Films that contain gallium: density of states near the Fermi level and work function

For 11 films that contain gallium, density of states near the Fermi level and work function were calculated with LDA in SIESTA, and the table gives the results. Before these calculations, all structures had been relaxed with PBE.

| crystal | crystal structure | film | DOS within 0.2 eV of the Fermi level (states/eV per atom) | work function (eV) |
|---|---|---|---|---|
| GaSe(10-10) | NiAs type | 9.8 Å | 0.30 | 5.111 |
| Ga2InAg3(100) | – | 7 Å, Ga at the surface | 0.38 | 4.511 |
| Ga5Mo2(100) | P4/mbm | 9.1 Å | 0.52 | 4.518 |
| Ga3Co(100) | P4_2/mnm | 12.5 Å | 0.55 | 4.543 |
| CaZrGa2Pb2(010) | Amm2 | 8.7 Å | 0.59 | 3.663 |
| Mn2GaSi(100) | Pmn2_1 | 7.7 Å | 0.68 | 4.690 |
| GaSn(100) | I-4m2 | 8.3 Å | 0.70 | 4.090 |
| Ga2Fe3Ni3(111) | – | 8 Å, Ni at the surface | 0.86 | 4.848 |
| Ba6AlGa2As3(010) | – | 8 Å, Ga at the surface | 0.89 | 2.016 |
| GaFe3(111) | – | 8 Å, Fe at the surface | 0.97 | 4.889 |
| Mn3Ga2Fe3(111) | – | 8 Å, Mn at the surface | 1.28 | 4.542 |

Density of states near the Fermi level ranges from 0.30 states/eV per atom for GaSe(10-10) to 1.28 states/eV per atom for Mn3Ga2Fe3(111). Knowing the work function of a crystal here says little about its density of states near the Fermi level. The work function hardly separates Ga3Co(100) (4.543 eV) from Mn3Ga2Fe3(111) (4.542 eV). Their densities of states near the Fermi level, 0.55 states/eV per atom and 1.28 states/eV per atom, are clearly apart. The 3 crystals that contain iron have a mean density of states near the Fermi level of 1.04 states/eV per atom, the others one of 0.58 states/eV per atom.